Data on crystals of two elements: density and volume per atom

The following data cover 9 crystals of two elements. Their density and volume per atom were calculated with SevenNet-0+D3(BJ), using SevenNet.

```
crystal            density (g/cm³)  volume per atom (Å³)
CdS (zinc blende)            4.747                  25.3
TaAs (I4_1md)               12.459                  17.1
CdTe (P3_121)                6.494                  30.7
CoSi (P2_13)                 6.858                  10.5
GaSe (C2/m)                  5.024                  24.6
SiO2 (P1)                    1.937                  17.2
BeS (zinc blende)            2.434                  14.0
ZnS (R3m)                    4.145                  19.5
GaSe (R3m)                   4.978                  24.8
```

There is no evident connection here between density and volume per atom. Density is the mean atomic mass divided by the volume per atom. With the mass in u and the volume in Å³, multiplying by 1.6605 gives the density in g/cm³. The volume per atom ranges from 10.5 Å³ for CoSi to 30.7 Å³ for CdTe.